Crystals of the WC type: lattice parameter a and Fermi velocity

Here is what I got for 9 crystals of the WC type. The table lists their lattice parameter a and Fermi velocity, all calculated with WC in SIESTA.

| crystal | a (Å) | mean Fermi velocity (×10⁵ m/s) |
|---|---|---|
| ZrN | 3.114 | 3.20 |
| BP | 3.006 | 14.22 |
| LiPd | 2.746 | 7.61 |
| TaAl | 2.911 | 5.95 |
| CuPt | 2.693 | 7.73 |
| HfN | 3.072 | 3.48 |
| MnCo | 2.442 | 3.17 |
| AgAu | 2.889 | 12.76 |
| WN | 2.856 | 7.25 |

The lattice parameter a tells you little about the Fermi velocity in this table. I don't see a consistent pattern.